**Computed band gaps of crystals of three elements**

I computed band gaps for 16 crystals of three elements with mBJ, using VASP 6.6.1. The results are in the table. I relaxed all crystal structures with r2SCAN before these calculations. The mean atomic mass is not computed. I derived it from the formula.

| crystal | mean atomic mass (u) | band gap (eV) |
|---|---|---|
| Li2SiO3 (Cmc2_1) | 14.99 | 7.76 |
| BaAgAs (P6_3/mmc) | 106.71 | 0.60 |
| GaInO3 (R32) | 46.51 | 3.75 |
| Ru4Si3Ge (R3) | 70.15 | 0.21 |
| Ga3AlAs4 (Amm2) | 66.98 | 1.68 |
| V2MoO8 (Cmm2) | 29.62 | 1.75 |
| GaIn3S4 (I-42m) | 67.80 | 0.69 |
| AlInS3 (R-3) | 47.60 | 2.51 |
| ZnSnSb2 (I-42d) | 106.90 | 0.42 |
| Na2GeO3 (Cmc2_1) | 27.77 | 6.01 |
| YIn4N5 (I4/m) | 61.82 | 1.45 |
| Al4Sb3As (Pmm2) | 68.52 | 1.46 |
| YAgSe2 (P2_12_12_1) | 88.68 | 1.74 |
| CaCu2O2 (I4_1/amd) | 39.83 | 1.97 |
| AlInO3 (R3m) | 37.96 | 4.17 |
| Sn2TeS (P4/mmm) | 99.27 | 0.00 |

Li2SiO3 has the largest band gap in the table, 7.76 eV. Sn2TeS has the smallest, 0.00 eV. A larger band gap tends to go with a lower mean atomic mass, though not in every case. GaInO3 and V2MoO8 go against this. GaInO3 has the larger band gap (3.75 eV against 1.75 eV), yet its mean atomic mass is higher: 46.51 u against 29.62 u. 6 crystals contain oxygen. Their band gap averages 4.24 eV, against 1.08 eV for the remaining ones. For V2MoO8 and YAgSe2 the band gap is almost equal (1.75 eV, 1.74 eV). Their mean atomic masses differ clearly, 29.62 u and 88.68 u.